## Results for point defects in crystals that contain cadmium, defect formation energy, maximum shift of a host atom and outward shift of the neighbours

Below are 7 point defects in crystals that contain cadmium with their defect formation energy, maximum shift of a host atom and outward shift of the neighbours. The values were calculated with PBEsol, using GPAW.

```json
[
  {"crystal": "Zn3Cd3Te5Se", "crystal structure": "P3m1", "defect": "Te-on-Zn antisite (next to 1 Se and 3 Te), cell of 36 atoms", "defect formation energy (eV)": 2.31, "max. shift of a host atom (Å)": 0.5, "mean outward shift of neighbours (Å)": 0.3},
  {"crystal": "CdHg3Te3Se", "crystal structure": "Pmm2", "defect": "Hg-on-Cd antisite, cell of 32 atoms", "defect formation energy (eV)": 0.41, "max. shift of a host atom (Å)": 0.0, "mean outward shift of neighbours (Å)": 0.0},
  {"crystal": "TiCdSb2S6", "crystal structure": "R3", "defect": "Sb vacancy (site 2 of 2), cell of 29 atoms", "defect formation energy (eV)": 2.19, "max. shift of a host atom (Å)": 0.2, "mean outward shift of neighbours (Å)": 0.0},
  {"crystal": "Cd2AsI", "crystal structure": "R3m", "defect": "Cd vacancy (4-fold site), cell of 27 atoms", "defect formation energy (eV)": 0.82, "max. shift of a host atom (Å)": 0.2, "mean outward shift of neighbours (Å)": 0.2},
  {"crystal": "CdSnAs2", "crystal structure": "I-42d", "defect": "Cd vacancy, cell of 31 atoms", "defect formation energy (eV)": 1.99, "max. shift of a host atom (Å)": 0.4, "mean outward shift of neighbours (Å)": -0.4},
  {"crystal": "CdPbTe2", "crystal structure": "R-3m", "defect": "Pb-on-Cd antisite, cell of 28 atoms", "defect formation energy (eV)": -0.17, "max. shift of a host atom (Å)": 0.1, "mean outward shift of neighbours (Å)": 0.1},
  {"crystal": "Cd4TeSeS2", "crystal structure": "R3m", "defect": "Se-on-S antisite (site 2 of 2), cell of 32 atoms", "defect formation energy (eV)": 0.10, "max. shift of a host atom (Å)": 0.1, "mean outward shift of neighbours (Å)": 0.1}
]
```

The maximum shift of a host atom ranges from 0.0 Å for the Hg-on-Cd antisite in CdHg3Te3Se to 0.5 Å for the Te-on-Zn antisite in Zn3Cd3Te5Se. Crystals with a larger maximum shift of a host atom mostly have a higher defect formation energy as well, though not without exceptions. The Pb-on-Cd antisite in CdPbTe2 and the Hg-on-Cd antisite in CdHg3Te3Se go against this. The maximum shift of a host atom of the Pb-on-Cd antisite in CdPbTe2 is larger (0.1 Å against 0.0 Å), but its defect formation energy is lower (-0.17 eV against 0.41 eV).

All defects here are neutral. Their energies refer to atoms exchanged with the pure elements.